Hafnium-doped crystals and their calculated substitution energy, gap between filled and empty levels and change in volume per atom

This table gives the substitution energy, gap between filled and empty levels and change in volume per atom of 18 hafnium-doped crystals as calculated with PBEsol in VASP.

\begin{tabular}{lrrrrr}
\hline
crystal & crystal structure & defect & substitution energy (eV) & gap between filled and empty levels (eV) & change in volume (\%) \\
\hline
LaAlO3 & R-3c & Hf-doped, cell of 40 atoms & 4.01 & 0.000 & -0.67 \\
InP & zinc blende & Hf-doped, cell of 32 atoms & 0.26 & 0.000 & -0.06 \\
Ga4In2AsP5 & Cm & Hf-doped, cell of 24 atoms & 0.15 & 0.000 & 0.23 \\
ScP & rock salt & Hf-doped, cell of 32 atoms & -0.01 & 0.000 & -0.31 \\
Nb2AsP & Cm & Hf-doped, cell of 24 atoms & -0.19 & 0.000 & 1.01 \\
ZrSiC2 & P3m1 & Hf-doped, cell of 32 atoms & -0.21 & 0.733 & -0.19 \\
YScIn2N4 & Pmmm & Hf-doped, cell of 32 atoms & -0.22 & 0.000 & -0.79 \\
LuVS4 & I4\_1/amd & Hf-doped, cell of 36 atoms & -0.24 & 0.000 & 2.19 \\
Zr4Ru2N & Fd-3m & Hf-doped, cell of 28 atoms & -0.26 & 0.000 & -0.16 \\
YSc4InN6 & C2/m & Hf-doped, cell of 36 atoms & -0.27 & 0.000 & -0.07 \\
ZrO2 & P2\_1/c & Hf-doped, cell of 24 atoms & -0.35 & 3.599 & -0.39 \\
Sc5AlN6 & C2/m & Hf-doped, cell of 24 atoms & -0.55 & 0.000 & -0.01 \\
TiO2 & P3\_121 & Hf-doped, cell of 27 atoms & -0.75 & 3.503 & 2.17 \\
SrTiO3 & cubic perovskite & Hf-doped, cell of 35 atoms & -0.79 & 1.979 & 2.28 \\
PbTiO3 & P4mm & Hf-doped, cell of 30 atoms & -1.10 & 1.843 & 1.45 \\
CsRbSnI6 & F-43m & Hf-doped, cell of 36 atoms & -3.01 & 0.236 & 0.26 \\
ZrGe3O8 & Immm & Hf-doped, cell of 24 atoms & -5.26 & 1.717 & 3.48 \\
Ba2TiSnO6 & Fm-3m & Hf-doped, cell of 40 atoms & -5.81 & 2.781 & 0.16 \\
\hline
\end{tabular}

Crystals with a higher substitution energy tend to have a smaller gap between filled and empty levels. Compare Hf-doped ZrSiC2 with Hf-doped Sc5AlN6: although Hf-doped ZrSiC2 has the higher substitution energy, −0.21 eV as opposed to −0.55 eV, its gap between filled and empty levels (0.733 eV) is larger than that of Hf-doped Sc5AlN6 (0.000 eV).

Another case of this kind involves Hf-doped ZrO2 and Hf-doped CsRbSnI6. Although Hf-doped ZrO2 has the higher substitution energy of the two, −0.35 eV compared with −3.01 eV, its gap between filled and empty levels of 3.599 eV is larger than the value of 0.236 eV found for Hf-doped CsRbSnI6. In the substitution energy column, the top value is found for Hf-doped LaAlO3 and the bottom value for Hf-doped Ba2TiSnO6, 4.01 eV and −5.81 eV respectively.

In these calculations the defects carry no charge. The energies assume that atoms are exchanged with the pure elements.